## Calculated band gap and effective electron mass of crystals of space group P-6m2 that contain oxygen

We consider here 10 crystals of space group P-6m2 that contain oxygen, whose band gap and effective electron mass were computed with PBE in CP2K 2026.2 and are listed in the table that follows. The column giving the mean atomic mass is derived from the formula, not from the calculations.

```
crystal    band gap (eV)  mean atomic mass (u)  electron mass (mₑ)
ZrSiO4             4.835                    31                0.67
LaScO3             1.316                    46                0.50
ScAlBi2O6          1.178                    59                0.29
MgSc2SnO6          1.054                    33                0.55
SiCO4              5.608                    17                0.64
SnSiO4             2.669                    35                0.52
GaInBi2O6          1.225                    70                0.37
BaCaO2             2.486                    52                0.63
Lu2ScAlO6          2.834                    52                0.87
Sc2GaInO6          2.151                    37                0.38
```

At 5.608 eV, the band gap of SiCO4 is the largest in the table, whereas that of MgSc2SnO6, at 1.054 eV, is the smallest. The band gap and the effective electron mass broadly rise together: where the one is larger, the other is usually larger as well. Compare Sc2GaInO6 with MgSc2SnO6: the band gap is larger for Sc2GaInO6 (2.151 eV, against 1.054 eV), whereas the effective electron mass is smaller (0.38 mₑ, against 0.55 mₑ). A mean band gap of 4.371 eV is found for the 3 crystals that contain silicon, and one of 1.749 eV for the remaining crystals.